Here are the electron affinity and mean nearest-neighbour distance for 14 films with (11-20) faces. All values were calculated with PBE, using the unnamed code.

```
crystal             crystal structure                    film  electron affinity (eV)  mean nearest-neighbour distance (Å)
LuYSe2F2(11-20)                  R-3m                   4.0 Å                    3.63                                2.434
Zn2SeS(11-20)                    P3m1                   9.9 Å                    3.81                                2.357
CuInS2(11-20)                P6_3/mmc                   3.9 Å                    3.97                                2.259
AlInP2(11-20)                     R3m                   8.1 Å                    4.02                                2.405
Al3As2P(11-20)                   P3m1                   8.0 Å                    4.25                                2.403
CdHgTeSe(11-20)                  P3m1                   4.6 Å                    3.81                                2.649
Mg2Zn8Te5S5(11-20)                  –  8 Å, Te at the surface                    3.30                                2.399
ZnAlInO4(11-20)                   R3m                   4.9 Å                    4.46                                1.904
ScAlIn2N4(11-20)                    –  7 Å, Al at the surface                    4.16                                1.958
Zn3CdO4(11-20)                   P3m1                   5.0 Å                    4.58                                1.945
NaSnP(11-20)                   P6_3mc                   7.9 Å                    2.78                                2.666
AlGa2In2As5(11-20)                R3m                   8.4 Å                    3.95                                2.522
CdTe(11-20)                  wurtzite                   7.0 Å                    3.72                                2.808
In5AsP4(11-20)                    R3m                   4.2 Å                    3.58                                2.526
```

There is a general tendency for the mean nearest-neighbour distance to fall as the electron affinity rises, though not in every case. This does not hold for CdHgTeSe(11-20) and Mg2Zn8Te5S5(11-20). Although CdHgTeSe(11-20) has a larger electron affinity, 3.81 eV against 3.30 eV, its mean nearest-neighbour distance of 2.649 Å is larger than the 2.399 Å of Mg2Zn8Te5S5(11-20).

The same happens with AlInP2(11-20) and Zn2SeS(11-20). Although AlInP2(11-20) has a larger electron affinity than Zn2SeS(11-20) (4.02 eV versus 3.81 eV), it has a mean nearest-neighbour distance of 2.405 Å, which is larger than the 2.357 Å found for Zn2SeS(11-20). For the 5 crystals that contain aluminium, the average electron affinity is 4.17 eV. For all the others it is 3.69 eV. The smallest electron affinity belongs to NaSnP(11-20), at 2.78 eV. The largest belongs to Zn3CdO4(11-20), at 4.58 eV.